# Reading a table of work function and surface energy for films with (100) faces

Each row of the table is one of 10 films with (100) faces, and the columns give the work function and surface energy. These values were obtained by calculation with PBEsol in Quantum ESPRESSO.

| crystal | crystal structure | film | work function (eV) | surface energy (J/m²) |
|---|---|---|---|---|
| TiVO4(100) | Pmn2_1 | 5.6 Å | 4.7 | 0.27 |
| NaAlGe(100) | P4/nmm | 6.2 Å | 3.7 | 0.69 |
| Mo2SiC(100) | Pmn2_1 | 8.9 Å | 4.5 | 2.94 |
| TaNbC2(100) | C2/m | 15.7 Å | 4.0 | 3.53 |
| LaBC(100) | I4mm | 6.0 Å | 3.5 | 1.30 |
| WMoN(100) | I-4m2 | 4.2 Å | 4.2 | 2.25 |
| VNi2(100) | Immm | 3.7 Å | 4.6 | 2.96 |
| Sc3In2N5(100) | C2/m | 9.2 Å | 5.2 | 2.45 |
| LiZr(100) | P4/nmm | 4.5 Å | 3.3 | 1.31 |
| MnCoSi(100) | Pnma | 5.6 Å | 4.1 | 2.54 |

Plotting work function against surface energy for these crystals would give no clear trend. Scanning the work function column, you will find the largest value for Sc3In2N5(100), at 5.2 eV, and the smallest for LiZr(100), at 3.3 eV.